Calculations with PBE+D3(BJ) in VASP 6.6.1 gave the density, bulk modulus, Poisson's ratio and formation energy listed here. The table holds 6 crystals that contain tellurium.

```
crystal            density (g/cm³)  bulk modulus (GPa)  Poisson's ratio  formation energy (eV/atom)
NiTe2 (Pa-3)                   8.2                89.3           0.3171                      -0.235
AsPTe2Se (R3m)                 6.0                45.4           0.2239                       0.011
Bi2Sb2Te3S3 (R3m)              6.7                39.7           0.2489                      -0.306
Ga4TeSe2S (P3m1)               5.0                30.8           0.2344                      -0.499
TeSe11 (C2)                    5.5                28.5           0.2295                       0.000
InTe (P-6m2)                   5.7                23.5           0.2588                      -0.267
```

Crystals with a higher density mostly have a higher bulk modulus as well. InTe and Ga4TeSe2S are one exception. The density of InTe is higher (5.7 g/cm³ against 5.0 g/cm³). But its bulk modulus is lower (23.5 GPa against 30.8 GPa). The density ranges from 5.0 g/cm³ for Ga4TeSe2S to 8.2 g/cm³ for NiTe2.

Keep in mind that some of these crystals exist only on paper. The calculations do not show which ones can be made.